Sheets that contain sulfur, calculated electron affinity and ionisation energy

Calculations with r2SCAN+D3(BJ) in GPAW gave the electron affinity and ionisation energy of 7 sheets that contain sulfur, which are listed here. All structures were relaxed with PBE+D3(BJ) before these calculations.

```
crystal	form	electron affinity (eV)	ionisation energy (eV)
InS	4 layers	4.673	6.2
GaS	turned 180°, S over a hollow	3.825	6.2
In2SeS	2 layers	4.489	6.1
Al2SeS	3 layers	4.088	5.9
SnSeS	single layer	5.310	6.4
Ga2SeS	2 layers	3.662	5.9
SnS2	2 layers	5.274	7.0
```

Of the crystals listed, SnSeS has the largest electron affinity (5.310 eV) and Ga2SeS the smallest electron affinity (3.662 eV). The ionisation energy is mostly higher where the electron affinity is larger, though not in every case. The tendency does not hold for In2SeS and GaS. The electron affinity of In2SeS is larger, 4.489 eV against 3.825 eV, but its ionisation energy, 6.1 eV, is lower than that of GaS, 6.2 eV.